Calculated transverse speed of sound, Poisson's ratio and Young's modulus of crystals of three elements

We calculate the transverse speed of sound, Poisson's ratio and Young's modulus of 13 crystals of three elements with PET-MAD-S 1.6, using UPET, and collect the results in the table below.

| crystal | structure | transverse speed of sound (km/s) | Poisson's ratio | Young's modulus (GPa) |
|---|---|---|---|---|
| YScN2 | Cm | 5.07 | 0.1774 | 311.76 |
| Hf3Nb5C8 | Amm2 | 4.31 | 0.2195 | 444.15 |
| HfSiS | P4/nmm | 3.36 | 0.2279 | 221.28 |
| YZrHf2 | P-6m2 | 2.21 | 0.2414 | 109.81 |
| ZrTi4N5 | C2/m | 5.03 | 0.2457 | 365.91 |
| MgGeO3 | R-3c | 3.87 | 0.2485 | 165.93 |
| Si2Ge3Sn | Cc | 2.95 | 0.2520 | 100.50 |
| YIn2N3 | P-3m1 | 3.56 | 0.2596 | 241.22 |
| NbW2Mo | Pm | 2.59 | 0.2869 | 243.59 |
| La2Pd2Bi | P4/mbm | 1.65 | 0.3278 | 65.39 |
| TiPdSi2 | Pmn2_1 | 2.83 | 0.3425 | 131.83 |
| CaHgF4 | P4/nmm | 2.20 | 0.3516 | 82.43 |
| CuAgBr2 | P-4m2 | 0.80 | 0.4591 | 9.79 |

CuAgBr2 shows the highest Poisson's ratio in the table, at 0.4591, while YScN2 has the lowest, at 0.1774. The table shows a tendency for Poisson's ratio to fall where transverse speed of sound rises. The tendency does not hold for YIn2N3 and YZrHf2. With 3.56 km/s against 2.21 km/s, YIn2N3 has the higher transverse speed of sound, yet its Poisson's ratio (0.2596) is higher than that of YZrHf2 (0.2414). The 3 crystals that contain yttrium have a mean Poisson's ratio of 0.2261, the others one of 0.2962.